For 18 crystals that contain nitrogen, the band gaps were calculated with B3LYP, using VASP, and are listed below. All calculations start from structures relaxed earlier with PBEsol. The mean atomic mass requires no calculation. It is fixed by the formula.

| crystal | mean atomic mass (u) | band gap (eV) |
|---|---|---|
| Ca3BiN (Pm-3m) | 69 | 1.59 |
| Sn3N4 (Fd-3m) | 59 | 2.00 |
| Si3Pb3N8 (R3) | 58 | 1.77 |
| YInN2 (Cmmm) | 58 | 2.15 |
| Hf3Si3N8 (R3) | 52 | 4.43 |
| ScGaIn2N4 (P3m1) | 50 | 2.40 |
| YScInN3 (P3m1) | 48 | 2.70 |
| ScInN2 (Pmm2) | 47 | 2.94 |
| Ge2SnN4 (P2_1/m) | 46 | 2.92 |
| MgSnN2 (P3m1) | 43 | 1.14 |
| CdSiN2 (P3m1) | 42 | 1.03 |
| YScGaN3 (P3m1) | 41 | 2.32 |
| MgGeN2 (P3m1) | 31 | 1.76 |
| ScN (P6_3/mmc) | 29 | 1.87 |
| Sc3AlGaBN6 (Cm) | 27 | 3.60 |
| Al3P2N (P3m1) | 26 | 1.38 |
| MgSiN2 (P3m1) | 20 | 3.28 |
| Si3N4 (P31c) | 20 | 6.67 |

The table shows no clear relation between the mean atomic mass and the band gap. Splitting the table gives 5 crystals that contain silicon, with a mean band gap of 3.44 eV. The other crystals average 2.21 eV. Si3N4 shows the largest band gap in the table, 6.67 eV. The smallest band gap, 1.03 eV, belongs to CdSiN2.